### Computed band gap and effective hole mass of crystals that contain gallium

Below are 10 crystals that contain gallium with their band gap and effective hole mass. The values were calculated with optB88-vdW, using VASP 6.6.1. These values rest on structures relaxed with r2SCAN. For completeness: the mean atomic mass is derived from the formula alone.

```
crystal        structure  band gap (eV)  mean atomic mass (u)  hole mass (mₑ)
ScAl4GaIn2O12         P1           2.46                  32.2             6.1
Sc2AlGaN4           P3m1           2.73                  30.3             3.6
Sc2AlGaS6             Cm           0.69                  37.9             1.6
K2GaInS4             I-4           2.16                  48.9             0.8
Li2GaInS4            I-4           2.53                  40.8             0.7
Na2GaInS4            I-4           2.23                  44.8             0.7
Al7GaP8               Pm           1.82                  31.6             0.4
Al2Ga2As3P         P-4m2           1.18                  56.1             0.2
Ga2InP3             P3m1           0.84                  57.9             0.2
Ga3In2N5           I-4m2           0.54                  50.9             0.2
```

Split the table by whether the crystals contain scandium: the 3 that do average 3.8 mₑ in effective hole mass, the others 0.5 mₑ. The effective hole mass and the mean atomic mass mostly run opposite: where the effective hole mass is larger, the mean atomic mass tends to be lower. Not every pair follows the tendency. K2GaInS4 has a larger effective hole mass than Al7GaP8 (0.8 mₑ against 0.4 mₑ), yet its mean atomic mass of 48.9 u is higher than the 31.6 u of Al7GaP8.